Values of minimum direct gaps for crystals of space group Pm

With r2SCAN in VASP 6.6.1, the minimum direct gaps were calculated for 20 crystals of space group Pm, and the table collects the results. Before these calculations, the structures were relaxed with PBE. No calculation is needed for the mean atomic mass, which follows from the formula.

| crystal | mean atomic mass (u) | minimum direct gap (eV) |
|---|---|---|
| ZrSi5N8 | 25 | 3.13 |
| Si5SnC6 | 28 | 1.48 |
| Al2InBN4 | 29 | 2.64 |
| KAgH2O2 | 30 | 1.46 |
| Si3GeSn2N8 | 36 | 2.30 |
| Mg2ZnCdO4 | 36 | 1.64 |
| Al2GaInCd2O8 | 42 | 1.45 |
| Y4Sc2InBN8 | 43 | 1.53 |
| Ba2SrTi3O9 | 43 | 3.20 |
| MgSnO2 | 44 | 0.89 |
| TaV2BiO10 | 47 | 1.04 |
| Zn5Cd3O8 | 50 | 0.58 |
| Ta2NbSbO10 | 53 | 2.27 |
| SiGePb2O8 | 54 | 0.30 |
| SrZrSnPbO6 | 60 | 3.32 |
| La3YO6 | 60 | 4.42 |
| Si5Sn3 | 62 | 0.27 |
| SrZrHfPbO6 | 66 | 3.76 |
| AlGa2InAs4 | 73 | 0.42 |
| TaVSe5 | 90 | 0.64 |

The mean atomic mass does not follow the minimum direct gap in any clear way here. In the table, the largest minimum direct gap belongs to La3YO6 (4.42 eV) and the smallest minimum direct gap to Si5Sn3 (0.27 eV). A mean minimum direct gap of 3.43 eV holds for the 3 crystals that contain strontium, and one of 1.56 eV for the others.